# Calculated surface energy and mean nearest-neighbour distance of films that contain aluminium

For this screening we calculated the surface energy and mean nearest-neighbour distance of 13 films that contain aluminium using PET-OMat-S as implemented in UPET, and the results are collected in the table.

```
crystal,crystal structure,film,surface energy (J/m²),mean nearest-neighbour distance (Å)
Sc2AlN3(001),Immm,13.7 Å,2.5,2.1039
NbAlRu2(110),Heusler,4.4 Å,2.4,2.5621
Ti4AlCoN2(11-20),P-6m2,5.9 Å,2.0,2.1244
Al4CoPtRu2(110),P4/mmm,6.3 Å,1.9,2.5339
Al5Ni4Pt(110),P4/mmm,8.2 Å,1.4,2.4727
Al2Ni3Sb2(010),Cm,7.9 Å,1.1,2.4603
Sc2AlAs3(001),Immm,11.5 Å,1.0,2.6149
ScAlN2(010),Pmmn,4.4 Å,1.0,2.0745
Al3InCu2(110),Fmm2,4.4 Å,0.9,2.5345
MgAl2Si2(11-20),P-3m1,4.1 Å,0.8,2.5401
Al2GaAs3(010),Imm2,12.1 Å,0.7,2.4650
Al3AsPN(11-20),P3m1,5.5 Å,0.5,2.1206
AlGaInAs3(11-20),P3m1,4.1 Å,0.4,2.4645
```

Across this set, knowing the surface energy of a crystal says little about its mean nearest-neighbour distance.